This table holds bulk modulus, density, mean nearest-neighbour distance and shear modulus of 11 crystals that contain gallium. Each value is a PET-OMat-S result from UPET.

```
crystal           bulk modulus (GPa)  density (g/cm³)  mean nearest-neighbour distance (Å)  shear modulus (GPa)
MgGaInSnN4 (Pm)               126.40            5.659                               2.0428                   69
AlGa2In2P5 (R3m)               68.43            3.971                               2.4159                   38
Zn3Ga2Pt3 (Pm)                122.41           12.541                               2.6050                   28
Al2GaSbN2 (P2_1)              112.73            4.950                               2.0651                   60
GaInSbN (Pmm2)                 60.45            6.022                               2.2410                   17
ScGa2InN4 (Pm)                141.22            5.481                               2.0092                   69
Ga2CS (R3m)                    80.77            4.630                               2.0862                   53
Al2Ga4As5N (Pm)                69.04            4.748                               2.2961                   41
NaLiGaH2 (I4mm)                29.97            2.591                               1.9138                   18
GaAlSb2 (P2/m)                 43.05            4.612                               2.6282                   25
AlGa7Pt4 (Amm2)                96.73            9.934                               2.5885                   22
```

The bulk modulus ranges from 29.97 GPa for NaLiGaH2 to 141.22 GPa for ScGa2InN4. The table shows a tendency: a higher bulk modulus goes mostly with a higher shear modulus. The tendency does not always hold. For Zn3Ga2Pt3, the bulk modulus is higher than for Ga2CS (122.41 GPa against 80.77 GPa), and still its shear modulus is lower (28 GPa against 53 GPa).